**Calculated mean nearest-neighbour distance and surface energy of films with (010) faces that contain tungsten**

Below are 13 films with (010) faces that contain tungsten with their mean nearest-neighbour distance and surface energy. All values come from PET-OMAD-S calculations run in UPET.

```
crystal         crystal structure    film  mean nearest-neighbour distance (Å)  surface energy (J/m²)
TaW(010)                     Cmmm   6.9 Å                               2.7217                   3.02
Nb2WMo(010)                  Cmm2   6.9 Å                               2.7050                   2.71
TaW2Mo(010)                  Cmm2  11.3 Å                               2.6993                   3.15
TaW2Mo2(010)                 Fmm2   9.1 Å                               2.6758                   3.10
TiW2(010)                    Cmmm  20.2 Å                               2.6717                   2.75
TiW(010)                     Cmmm   9.1 Å                               2.6594                   2.40
WMo(010)                     Cmme   4.4 Å                               2.5828                   3.11
Ta2WMoSi8(010)               Cmm2   4.0 Å                               2.5433                   2.24
TiWSi2(010)                 P-6m2   7.4 Å                               2.5066                   2.24
TiWAsP(010)                  Imm2   5.0 Å                               2.4209                   2.41
Ti2NbW3C6(010)               C2/m   9.2 Å                               2.1035                   3.00
IrWO4(010)                   Cmmm  13.4 Å                               1.9549                   0.93
AlWO4(010)                 P2_1/c   9.0 Å                               1.8639                   1.21
```

The mean nearest-neighbour distance and the surface energy tend to rise together: where the mean nearest-neighbour distance is larger, the surface energy is usually higher. Compare Nb2WMo(010) and WMo(010): the mean nearest-neighbour distance of Nb2WMo(010) is larger (2.7050 Å against 2.5828 Å), while its surface energy of 2.71 J/m² is lower than the 3.11 J/m² of WMo(010).

TiW(010) and Ti2NbW3C6(010) form a further exception. TiW(010)'s mean nearest-neighbour distance is larger, at 2.6594 Å against 2.1035 Å, and still its surface energy is lower: 2.40 J/m² against 3.00 J/m² for Ti2NbW3C6(010). Across the table the surface energy ranges from 0.93 J/m² for IrWO4(010) to 3.15 J/m² for TaW2Mo(010). Crystals that contain molybdenum (5 of them) average 2.86 J/m² in surface energy, compared with 2.25 J/m² for the remaining entries.